### Degree of spin polarisation near the Fermi level and net spin moment per atom of crystals that contain palladium

The table below lists the degree of spin polarisation near the Fermi level and net spin moment per atom of 13 crystals that contain palladium, calculated with PBE in FLEUR MaX-R8.1. The crystal structures had been relaxed with PBEsol before these calculations. The mean atomic mass was not a result of the calculations. It follows from the formula. These calculations said nothing about whether each crystal can be made. Some are known only on paper.

<table>
<tr><th>crystal</th><th>structure</th><th>mean atomic mass (u)</th><th>degree of spin polarisation (%)</th><th>net moment per atom (μB)</th></tr>
<tr><td>Ni2Pd</td><td>P-3m1</td><td>74.60</td><td>76.4</td><td>0.542</td></tr>
<tr><td>FeCo3Ni3Pd</td><td>P4mm</td><td>64.39</td><td>68.1</td><td>1.255</td></tr>
<tr><td>FePd</td><td>P-3m1</td><td>81.13</td><td>67.5</td><td>1.569</td></tr>
<tr><td>Fe3CoNiPd</td><td>P4mm</td><td>65.26</td><td>67.0</td><td>1.807</td></tr>
<tr><td>FeCo2Pd5</td><td>Pm</td><td>88.23</td><td>66.7</td><td>1.034</td></tr>
<tr><td>Fe4Co5Pd</td><td>Cmmm</td><td>62.45</td><td>63.0</td><td>1.941</td></tr>
<tr><td>FePd</td><td>NiAs type</td><td>81.13</td><td>62.8</td><td>1.589</td></tr>
<tr><td>FePd</td><td>C2/m</td><td>81.13</td><td>59.7</td><td>1.596</td></tr>
<tr><td>CoPd2Pt</td><td>P2/m</td><td>116.71</td><td>57.9</td><td>0.727</td></tr>
<tr><td>MnFeNiPd</td><td>P4mm</td><td>68.97</td><td>48.6</td><td>1.856</td></tr>
<tr><td>FePdB2</td><td>Imma</td><td>45.97</td><td>47.8</td><td>0.201</td></tr>
<tr><td>TiCu2Pd</td><td>P4/mmm</td><td>70.34</td><td>29.7</td><td>0.312</td></tr>
<tr><td>MnFe6PdPt2</td><td>P4mm</td><td>88.66</td><td>12.3</td><td>1.669</td></tr>
</table>

The degree of spin polarisation near the Fermi level did not follow the mean atomic mass in any clear way here. At the top of the range for degree of spin polarisation near the Fermi level was Ni2Pd with 76.4 %. At the bottom was MnFe6PdPt2 with 12.3 %.